The band gap, electron affinity and ionisation energy of films with (100) faces

In the following table I have gathered the band gap, electron affinity and ionisation energy of 13 films with (100) faces, which were obtained from PW91 calculations carried out in SIESTA. For the structures, I used geometries that had been relaxed earlier with PBEsol.

```
crystal        crystal structure             film  band gap (eV)  electron affinity (eV)  ionisation energy (eV)
SrZrO3(100)                 Pnma           11.6 Å          3.583                    2.01                    5.59
ZrO2(100)               P4_2/nmc           10.8 Å          3.401                    2.30                    5.71
Mg4CdS5(100)               I-4m2            4.0 Å          3.227                    2.94                    6.17
Ga2O3(100)                  C2/m           17.9 Å          2.182                    4.87                    7.05
Li3PS4(100)                I-42m            8.3 Å          2.093                    3.41                    5.50
CsRbSe(100)               P4/nmm            5.7 Å          2.018                    0.46                    2.48
MgGeN2(100)               Pna2_1           11.0 Å          1.391                    3.23                    4.62
SiGe(100)                  I-4m2  7.8 Å, H-capped          1.190                    3.38                    4.57
YSc2InN4(100)              I-4m2            9.3 Å          1.016                    2.48                    3.50
Si3GeSn2(100)              I-4m2  8.3 Å, H-capped          0.952                    3.54                    4.49
In3SbAs2(100)              I-4m2            8.9 Å          0.784                    3.86                    4.64
AlIn2P3(100)               I-4m2            6.1 Å          0.495                    4.69                    5.18
K4IrO4(100)                 I4/m           11.7 Å          0.255                    0.89                    1.15
```

The band gap ranges from 0.255 eV for K4IrO4(100), which has the smallest band gap, up to 3.583 eV for SrZrO3(100), which has the largest band gap. In most cases, the crystals with a higher ionisation energy are also the ones whose band gap is larger, so the two properties tend to rise together. One exception can be seen when comparing AlIn2P3(100) with CsRbSe(100). Although AlIn2P3(100) has the higher ionisation energy (5.18 eV against 2.48 eV), its band gap of 0.495 eV is smaller than that of CsRbSe(100), which is 2.018 eV. In terms of ionisation energy, SrZrO3(100) and Li3PS4(100) are almost the same (5.59 eV against 5.50 eV), whereas their band gap is clearly different (3.583 eV against 2.093 eV).